For a first look at point defects in crystals that contain titanium, the table shows the defect formation energy and maximum shift of a host atom of 10 of them, as calculated with PET-OMat-S in UPET 0.3.1.

| crystal | crystal structure | defect | defect formation energy (eV) | max. shift of a host atom (Å) |
|---|---|---|---|---|
| Ti4C3 | C2/m | C interstitial, +3% biaxial strain in the (10-10) plane, cell of 29 atoms | 0.757 | 0.70 |
| La2TiBiO6 | R3 | H interstitial, cell of 31 atoms | -0.140 | 0.50 |
| Zr2TiTe6 | – | Zr-on-Te antisite (next to 2 Ti and 1 Zr), sheet, cell of 27 atoms | 2.189 | 0.50 |
| HfTiO4 | C2/m | Hf vacancy, cell of 35 atoms | 16.544 | 0.45 |
| Ti2TaNbSi4 | Pmmm | Si-on-Nb antisite, cell of 32 atoms | 1.148 | 0.30 |
| Hf2Ti5N7 | C2/m | Hf vacancy, cell of 27 atoms | 3.246 | 0.18 |
| Ti3Al8Mo | Amm2 | C interstitial, cell of 37 atoms | 0.250 | 0.14 |
| Ti2CN | R-3m | H interstitial, cell of 29 atoms | 1.377 | 0.11 |
| Ti4CN3 | P-3m1 | N vacancy (site 2 of 2), cell of 31 atoms | 3.005 | 0.07 |
| ZrHfTiN3 | P3m1 | Ti-on-Zr antisite, cell of 24 atoms | 0.237 | 0.06 |

The maximum shift of a host atom runs from 0.06 Å for the Ti-on-Zr antisite in ZrHfTiN3 up to 0.70 Å for the C interstitial in Ti4C3. Knowing the maximum shift of a host atom of a crystal here does not tell you much about its defect formation energy. The 4 crystals that contain nitrogen have a mean maximum shift of a host atom of 0.10 Å. For the others, the mean is 0.43 Å.